A comparison of maximum atomic spin moments across crystals of space group Cm that contain oxygen

Using r2SCAN in the unnamed plane-wave code, I worked out the maximum atomic spin moments for 9 crystals of space group Cm that contain oxygen, and these calculated values make up the table below. The geometries come from an earlier relaxation with PBEsol. The column for mean atomic mass follows from the formula alone and did not need any calculation.

| crystal | mean atomic mass (u) | max. spin moment of an atom (μB) |
|---|---|---|
| GdAl2GaO6 | 37.7 | 6.8 |
| VMn2PO7 | 27.6 | 3.9 |
| Ti2VWO8 | 38.2 | 1.4 |
| TiNb2VO8 | 34.4 | 1.4 |
| TiVW2O8 | 49.5 | 1.1 |
| Ti3VO8 | 26.9 | 0.7 |
| HfTiV2O8 | 38.0 | 0.7 |
| CuSiO3 | 27.9 | 0.6 |
| ZnCuSi2O6 | 28.1 | 0.5 |

In this table there is no clear relationship between the maximum atomic spin moment and the mean atomic mass. The mean maximum atomic spin moment is 1.1 μB for the 5 crystals that contain titanium and 2.9 μB for all the others.